### Calculated Fermi velocity and mean nearest-neighbour distance of crystals of two elements

This report covers 6 crystals of two elements. For each of them I calculated the Fermi velocity and mean nearest-neighbour distance with PBE+D3 in GPAW, and the table gives the values.

| crystal | structure | mean Fermi velocity (×10⁵ m/s) | mean nearest-neighbour distance (Å) |
|---|---|---|---|
| SnC | NiAs type | 6.29 | 2.415 |
| Ga2Au | antifluorite | 11.25 | 2.649 |
| CdSe | rock salt | 4.22 | 2.833 |
| CeP | rock salt | 1.24 | 2.876 |
| CdTe | rock salt | 5.61 | 3.018 |
| BaSn | Cmcm | 3.41 | 3.306 |

Broadly, a crystal with a larger mean nearest-neighbour distance has a lower Fermi velocity in these results. I note an exception in Ga2Au compared with SnC: its mean nearest-neighbour distance is larger (2.649 Å versus 2.415 Å), while its Fermi velocity is higher (11.25 ×10⁵ m/s versus 6.29 ×10⁵ m/s). Among these results, CeP has the lowest Fermi velocity (1.24 ×10⁵ m/s) and Ga2Au the highest Fermi velocity (11.25 ×10⁵ m/s).